# Minimum direct gap, mean nearest-neighbour distance and ionisation energy of films that contain carbon

We calculated the minimum direct gap, mean nearest-neighbour distance and ionisation energy of 10 films that contain carbon with r2SCAN. The calculations were run in the unnamed plane-wave code. The results are in the table.

```
crystal,crystal structure,film,minimum direct gap (eV),mean nearest-neighbour distance (Å),ionisation energy (eV)
CO2(001),P4_12_12,7.1 Å,6.3,1.3156,9.46
CsCN(010),Amm2,8.6 Å,5.4,1.8649,5.96
KCaCO3F(11-20),P-6m2,5.2 Å,4.7,1.7721,5.94
MgCN2(11-20),P6_3/mmc,8.1 Å,3.7,1.4450,5.34
Hf2CN4(10-11),P-3m1,11.3 Å,3.2,1.7103,5.74
CaC2(001),I4/mmm,9.5 Å,2.1,1.6854,6.31
K2PtC2(11-20),P-3m1,5.1 Å,1.1,2.0025,1.21
Si3Ge4C(11-20),R3m,3.7 Å,1.0,2.1575,5.10
Mg2C(111),antifluorite,9.4 Å,0.9,2.3449,2.98
Ga2CO(11-20),R3m,4.9 Å,0.4,1.8946,5.08
```

The mean nearest-neighbour distance and the ionisation energy tend to move in opposite directions. A crystal with a larger mean nearest-neighbour distance usually has a lower ionisation energy. An exception is CsCN(010). Its mean nearest-neighbour distance is larger than that of MgCN2(11-20), at 1.8649 Å against 1.4450 Å. Its ionisation energy is higher, though, at 5.96 eV against 5.34 eV.